### Calculated effective electron mass, minimum direct gap and volume per atom of crystals that contain zirconium

All values below come from LDA calculations in Quantum ESPRESSO 7.5 and give the effective electron mass, minimum direct gap and volume per atom of 12 crystals that contain zirconium.

```json
[
  {"crystal": "ZrPdGe (half-Heusler)", "electron mass (mₑ)": 0.689, "minimum direct gap (eV)": 1.233, "volume per atom (Å³)": 18.4},
  {"crystal": "ZrNCl (R-3m)", "electron mass (mₑ)": 0.864, "minimum direct gap (eV)": 2.080, "volume per atom (Å³)": 16.5},
  {"crystal": "Ba2ZrPbO6 (I4/m)", "electron mass (mₑ)": 0.379, "minimum direct gap (eV)": 2.443, "volume per atom (Å³)": 14.7},
  {"crystal": "BaZrO3 (cubic perovskite)", "electron mass (mₑ)": 0.473, "minimum direct gap (eV)": 3.348, "volume per atom (Å³)": 14.3},
  {"crystal": "BaSrZr2O6 (Amm2)", "electron mass (mₑ)": 0.538, "minimum direct gap (eV)": 3.494, "volume per atom (Å³)": 14.1},
  {"crystal": "PbZrO3 (cubic perovskite)", "electron mass (mₑ)": 0.264, "minimum direct gap (eV)": 2.366, "volume per atom (Å³)": 13.9},
  {"crystal": "BaNaZrTaO6 (F-43m)", "electron mass (mₑ)": 0.444, "minimum direct gap (eV)": 2.722, "volume per atom (Å³)": 13.1},
  {"crystal": "BaSrZrTiO6 (Pmmm)", "electron mass (mₑ)": 0.564, "minimum direct gap (eV)": 2.429, "volume per atom (Å³)": 12.9},
  {"crystal": "ZrTiGe2O6 (I4mm)", "electron mass (mₑ)": 0.433, "minimum direct gap (eV)": 2.461, "volume per atom (Å³)": 12.7},
  {"crystal": "ZrHf3O8 (C2/m)", "electron mass (mₑ)": 0.767, "minimum direct gap (eV)": 3.773, "volume per atom (Å³)": 12.2},
  {"crystal": "ZrO2 (P4_2/nmc)", "electron mass (mₑ)": 0.736, "minimum direct gap (eV)": 4.080, "volume per atom (Å³)": 10.8},
  {"crystal": "Zr3HfO8 (P4/mmm)", "electron mass (mₑ)": 0.773, "minimum direct gap (eV)": 3.398, "volume per atom (Å³)": 10.5}
]
```

The minimum direct gap ranges from 1.233 eV for ZrPdGe to 4.080 eV for ZrO2. Across the table, volumes per atom and minimum direct gaps mostly move in opposite directions. Exceptions exist, among them BaZrO3 and BaSrZrTiO6. The volume per atom of BaZrO3 is larger (14.3 Å³ versus 12.9 Å³), while its minimum direct gap is larger (3.348 eV versus 2.429 eV). A further exception involves BaSrZr2O6 and ZrTiGe2O6. Of the two, BaSrZr2O6 has the larger volume per atom (14.1 Å³ versus 12.7 Å³) and yet the larger minimum direct gap (3.494 eV versus 2.461 eV).